The table below lists longitudinal speed of sound, effective hole mass and shear modulus for 14 crystals that contain scandium, calculated with LDA in the unnamed code.

```
crystal     structure  longitudinal speed of sound (km/s)  hole mass (mₑ)  shear modulus (GPa)
Sc2AlInN4        Pmmm                                 8.7            0.40                153.6
Sc3In2N5         R-3m                                 7.8            0.40                125.7
Sc3GaInN5         R3m                                 8.0            0.60                118.1
Y2ScInN4         R-3m                                 7.3            0.55                114.5
ScAlO3       P6_3/mmc                                 9.6            1.06                109.6
ScAlGa2O6          R3                                 8.3            1.97                102.0
ScNbSiGeO8      I-4m2                                 8.7            3.12                 98.7
Sc2AlInO6          R3                                 8.0            1.77                 93.7
ScInO3            R-3                                 7.1            1.78                 76.0
LaScNb2O8          C2                                 6.5            1.90                 57.9
LaScO3           C2/m                                 6.1            2.17                 44.3
ScInCdO4          R3m                                 5.9            2.02                 38.0
ScAlGa2S6          R3                                 6.2            1.13                 35.7
ScAlGa2Se6         R3                                 4.6            0.79                 26.8
```

The highest shear modulus in the table is that of Sc2AlInN4, at 153.6 GPa, and the lowest is that of ScAlGa2Se6, at 26.8 GPa. The data show that a higher shear modulus is usually found alongside a higher longitudinal speed of sound. Compared with Sc3In2N5, ScNbSiGeO8 has a higher longitudinal speed of sound, 8.7 km/s against 7.8 km/s. Its shear modulus, however, is lower: 98.7 GPa against 125.7 GPa. The 4 crystals that contain nitrogen have a mean shear modulus of 128.0 GPa. The others have a mean of 68.3 GPa.